### Electron affinity, band gap, ionisation energy and surface energy of films with (11-20) faces

The electron affinity, band gap, ionisation energy and surface energy of 9 films with (11-20) faces are tabulated below. I obtained them from calculations with PBE, carried out in VASP.

| crystal | crystal structure | film | electron affinity (eV) | band gap (eV) | ionisation energy (eV) | surface energy (J/m²) |
|---|---|---|---|---|---|---|
| MgZnSe2(11-20) | R3m | 4.1 Å | 3.4 | 2.7 | 6.1 | 0.296 |
| Y3In2N5(11-20) | R-3m | 6.9 Å | 3.1 | 0.5 | 3.6 | 1.736 |
| In5As4N(11-20) | R3m | 4.2 Å | 3.8 | 1.4 | 5.2 | 0.256 |
| Al3GaSb2P2(11-20) | R3m | 4.2 Å | 3.7 | 1.7 | 5.4 | 0.418 |
| Zn2SeS(11-20) | R3m | 3.9 Å | 3.4 | 2.6 | 6.0 | 0.253 |
| Li4CuAgSb2(11-20) | R3m | 4.6 Å | 2.9 | 0.4 | 3.2 | 0.452 |
| MgCd3Te2Se2(11-20) | P3m1 | 9.0 Å | 4.0 | 1.6 | 5.6 | 0.193 |
| RbLaCl4(11-20) | R-3m | 7.6 Å | 3.2 | 3.9 | 7.1 | 0.144 |
| AlGa2In2P5(11-20) | R3m | 6.0 Å | 4.8 | 0.6 | 5.4 | 0.690 |

Sorting the table by band gap puts most crystals in a similar order by ionisation energy, so a larger band gap usually means a higher ionisation energy. One exception is In5As4N(11-20): its band gap is larger than that of AlGa2In2P5(11-20) (1.4 eV against 0.6 eV), yet its ionisation energy is lower (5.2 eV against 5.4 eV). The 3 crystals that contain indium have a mean band gap of 0.8 eV. For the others the mean is 2.1 eV. The band gap ranges from 0.4 eV for Li4CuAgSb2(11-20) to 3.9 eV for RbLaCl4(11-20).